### Values of minimum direct gap and effective electron mass in crystals that contain sulfur

The minimum direct gap and effective electron mass of 9 crystals that contain sulfur are given in the table. All of them were obtained from calculations with MVS in VASP 6.6.1. The structures were not relaxed with the same method. That step had been done with r2SCAN beforehand.

```
crystal,structure,minimum direct gap (eV),electron mass (mₑ)
Be2AlCuS4,I-42m,2.902,0.43
LiGaS2,I-42d,4.193,0.42
Be2InCuS4,I-42m,2.570,0.34
NaGaS2,I-42d,3.955,0.33
Al2Cu2TeS3,C2,1.874,0.32
AlGaAg2S4,I-42m,2.068,0.26
Ga2CuAsS2,I-4m2,0.920,0.20
GaAuS2,I-42d,1.117,0.16
GaTlCu2S4,I-42m,0.304,0.10
```

The minimum direct gap ranges from 0.304 eV for GaTlCu2S4 up to 4.193 eV for LiGaS2. There is a tendency for a larger minimum direct gap to go with a larger effective electron mass. It is a tendency, not a strict rule. An example that does not fit is LiGaS2, whose minimum direct gap of 4.193 eV is larger than the 2.902 eV of Be2AlCuS4, while its effective electron mass, at 0.42 mₑ, is smaller than the 0.43 mₑ of Be2AlCuS4.